Results for crystals of space group P2/m: density, lattice parameter c and mean nearest-neighbour distance

Below are 6 crystals of space group P2/m. Their density, lattice parameter c and mean nearest-neighbour distance come from MS2 calculations run in VASP.

| crystal | density (g/cm³) | c (Å) | mean nearest-neighbour distance (Å) |
|---|---|---|---|
| BiSb | 8.6 | 6.3921 | 2.971 |
| TaSbO5 | 7.4 | 7.2693 | 1.942 |
| MnGaSe2Cl | 4.6 | 8.1033 | 2.530 |
| MnGaSe2Br | 4.9 | 8.0708 | 2.557 |
| HfTi5N6 | 7.1 | 7.4137 | 2.117 |
| MnGaSe2I | 5.0 | 8.0243 | 2.601 |

- The highest density in the set belongs to BiSb at 8.6 g/cm³, the lowest to MnGaSe2Cl at 4.6 g/cm³.
- The order by density is the exact reverse of the order by lattice parameter c for every crystal in the table.
- The series MnGaSe2Cl 4.6 g/cm³, MnGaSe2Br 4.9 g/cm³, MnGaSe2I 5.0 g/cm³ differs in one element only, taken from successive rows of one group. The density rises throughout.
- The mean density is 4.8 g/cm³ for the 3 crystals that contain selenium and 7.7 g/cm³ for those that do not.